### Point defects in crystals that contain tellurium: change in volume per atom, distance to the site's neighbours and density of states near the Fermi level

The table below lists the change in volume per atom, distance to the site's neighbours and density of states near the Fermi level of 15 point defects in crystals that contain tellurium, which we calculate with PBE+D3(BJ) in VASP 6.6.1.

| crystal | crystal structure | defect | change in volume (%) | mean distance to neighbours (Å) | DOS within 0.4 eV of the Fermi level (states/eV per atom) |
|---|---|---|---|---|---|
| ZrSnTe4 | P-3m1 | 25% Bi | -1.6 | 3.090 | 0.60 |
| Hf2SnTe6 | P-3m1 | Bi-doped, cell of 36 atoms | 0.4 | 3.037 | 0.39 |
| ReMoTeS3 | P3m1 | Bi-doped, cell of 24 atoms | 0.7 | 2.932 | 0.29 |
| Nb2TeSe3 | P3m1 | 16.7% Sb, +1% biaxial strain in the (0001) plane | 0.7 | 2.907 | 0.78 |
| HfSiTe | P4/nmm | 25% Zr | -0.2 | 2.839 | 0.20 |
| Pt2TeSe2S | Pm | Bi-doped, cell of 24 atoms | 1.1 | 2.743 | 0.29 |
| W3MoTe8 | Pm | 12.5% As | -3.5 | 2.656 | 0.33 |
| RhTe2 | CdI2 type | Br-doped, cell of 27 atoms | -0.2 | 2.636 | 0.47 |
| PtTe | R-3m | 12.5% Sb | -0.2 | 2.609 | 0.45 |
| TiMoTe2S2 | P-6m2 | As-doped, cell of 24 atoms | -1.7 | 2.543 | 0.64 |
| ZrSnTe2S2 | P3m1 | Ta-doped, cell of 24 atoms | -1.7 | 2.482 | 0.41 |
| VMoTe2S2 | P-6m2 | 12.5% As | 2.7 | 2.461 | 0.46 |
| W3MoTe5Se3 | Pm | P-doped, cell of 24 atoms | -0.9 | 2.454 | 0.32 |
| Ni11Ge2Te4 | P4mm | 25% S | -4.0 | 2.200 | 0.65 |
| SnTeS | P3m1 | N-doped, cell of 24 atoms | -4.2 | 2.196 | 0.37 |

The density of states near the Fermi level is highest for Nb2TeSe3 with 16.7% Sb, at 0.78 states/eV per atom, and lowest for HfSiTe with 25% Zr, at 0.20 states/eV per atom. Comparing the density of states near the Fermi level with the change in volume per atom, we see no consistent pattern in this table.